**Crystals of four elements: mean nearest-neighbour distance and formation energy**

This file holds mean nearest-neighbour distance and formation energy for 17 crystals of four elements. The values come from r2SCAN+D3(BJ) calculations run in VASP. Mean atomic mass comes from the chemical formula, not from the calculations.

| crystal | mean nearest-neighbour distance (Å) | formation energy (eV/atom) | mean atomic mass (u) |
|---|---|---|---|
| Mg2Sc2Te2S3 (P-3m1) | 2.550 | -1.442 | 54 |
| ZrTaSe2S2 (Pm) | 2.528 | -1.369 | 82 |
| Zr2TeSeS2 (Cm) | 2.638 | -1.573 | 76 |
| Si3GeC2O4 (C2) | 1.716 | -1.522 | 24 |
| VW3Te4S4 (Pm) | 2.503 | -0.513 | 103 |
| VWMo2S8 (Pmm2) | 2.376 | -1.034 | 57 |
| Ga2GePbTe2 (C2/m) | 2.593 | -0.164 | 112 |
| Nb2ReWS8 (Pmm2) | 2.408 | -1.099 | 68 |
| NaGaTeSe (R3m) | 2.731 | -0.166 | 75 |
| ReWMo2S8 (Pmm2) | 2.391 | -0.877 | 68 |
| TaNbMo2S8 (Pm) | 2.420 | -1.154 | 60 |
| TiPtTe2Se2 (Pm) | 2.572 | -0.694 | 109 |
| W2Sn2Te3S5 (P3m1) | 2.689 | -0.306 | 96 |
| SrBiAsS6 (P312) | 2.460 | -0.445 | 63 |
| Ta2WSe4S2 (P3m1) | 2.531 | -0.880 | 103 |
| In2Bi2Te3S3 (Pm) | 2.746 | -0.435 | 113 |
| ZrHf2Te2Se4 (P3m1) | 2.742 | -1.365 | 113 |

- Sorting by mean nearest-neighbour distance roughly sorts by mean atomic mass too. Crystals with a larger mean nearest-neighbour distance mostly have a higher mean atomic mass.
- One exception is Mg2Sc2Te2S3. It has a larger mean nearest-neighbour distance than Nb2ReWS8 (2.550 Å against 2.408 Å), but its mean atomic mass is lower (54 u against 68 u).
- NaGaTeSe and In2Bi2Te3S3 have nearly the same mean nearest-neighbour distance (2.731 Å and 2.746 Å). Their mean atomic mass differs clearly: 75 u against 113 u.
- Among these crystals, the mean nearest-neighbour distance of In2Bi2Te3S3 is largest, at 2.746 Å. The mean nearest-neighbour distance of Si3GeC2O4 is smallest, at 1.716 Å.